### Point defects in crystals that contain silicon: outward shift of the neighbours and maximum shift of a host atom

This table summarizes outward shift of the neighbours and maximum shift of a host atom of 11 point defects in crystals that contain silicon, as computed at the Tersoff level with LAMMPS 22 Jul 2025.

| crystal | crystal structure | defect | mean outward shift of neighbours (Å) | max. shift of a host atom (Å) |
|---|---|---|---|---|
| Si7Ge3 | Cm | Si vacancy (site 1 of 7), cell of 29 atoms | −0.447 | 1.15 |
| SiGe2 | I4_1/amd | Si vacancy, cell of 29 atoms | 0.130 | 0.13 |
| SiGe | Imm2 | Ge vacancy (next to 2 Ge and 2 Si), cell of 31 atoms | 0.101 | 0.13 |
| Si7Ge5 | Cm | Ge vacancy (site 2 of 5), cell of 35 atoms | −0.131 | 0.64 |
| SiC | Imm2 | C-on-Si antisite, +2.25% biaxial strain in the (110) plane, cell of 32 atoms | −0.277 | 0.28 |
| SiGe3 | R-3m | Si-on-Ge antisite (site 1 of 3), cell of 72 atoms | −0.034 | 0.03 |
| Si9Ge5 | R3m | Ge vacancy (site 2 of 5), cell of 41 atoms | −0.666 | 2.60 |
| Si7Ge | R3 | Si-on-Ge antisite, cell of 32 atoms | −0.043 | 0.05 |
| Si5Ge | Cmc2_1 | Si vacancy (site 5 of 5), cell of 35 atoms | 0.041 | 0.39 |
| SiGe7 | Pmn2_1 | Ge vacancy (site 2 of 7), cell of 31 atoms | 0.127 | 0.16 |
| SiGe6 | R-3m | Si vacancy, cell of 55 atoms | −0.591 | 2.45 |

Where the outward shift of the neighbours is larger, the maximum shift of a host atom is usually smaller. This does not hold for the Ge vacancy in SiGe7 and the Si-on-Ge antisite in SiGe3: the Ge vacancy in SiGe7 has the larger outward shift of the neighbours (0.127 Å against −0.034 Å), but its maximum shift of a host atom is larger (0.16 Å against 0.03 Å).

The Si vacancy in Si5Ge and the Si-on-Ge antisite in Si7Ge also deviate from this trend. Although the Si vacancy in Si5Ge has the larger outward shift of the neighbours (0.041 Å against −0.043 Å for the Si-on-Ge antisite in Si7Ge), its maximum shift of a host atom is larger, at 0.39 Å compared with 0.05 Å. Among all entries, the Ge vacancy in Si9Ge5 has the largest maximum shift of a host atom at 2.60 Å, while the Si-on-Ge antisite in SiGe3 has the smallest at 0.03 Å.